For 9 indium-doped crystals, the substitution energy and density of states near the Fermi level were calculated with PBE. The program used was SIESTA. The table below shows the results.

\begin{tabular}{lrrrr}
\hline
crystal & crystal structure & defect & substitution energy (eV) & DOS within 0.4 eV of the Fermi level (states/eV per atom) \\
\hline
Si3Ge & R-3 & In-doped, cell of 32 atoms & 0.4 & 0.157 \\
Ag6SnSb & Pmm2 & In-doped, cell of 32 atoms & -0.1 & 0.271 \\
ScTiN2 & Pmmn & In-doped, cell of 32 atoms & 5.4 & 0.276 \\
Li3Ag3Sn2 & Pmm2 & In-doped, cell of 32 atoms & 0.2 & 0.282 \\
TiTaNbSi6 & P2 & In-doped, cell of 36 atoms & 1.9 & 0.291 \\
CuPdSi2Ge2 & R3m & In-doped, cell of 24 atoms & -0.3 & 0.341 \\
TiRuO4 & Cmmm & In-doped, cell of 24 atoms & 5.3 & 0.602 \\
LiPd3 & Cu3Au type & In-doped, cell of 32 atoms & -0.3 & 0.839 \\
IrRu & R-3m & In-doped, cell of 32 atoms & 1.2 & 1.002 \\
\hline
\end{tabular}

The density of states near the Fermi level does not follow the substitution energy in any clear way for these crystals. If we take the 3 crystals that contain silicon, their average density of states near the Fermi level is 0.263 states/eV per atom. The remaining crystals average 0.545 states/eV per atom. All defects here carry no charge. Their energies refer to atoms exchanged with the pure elements.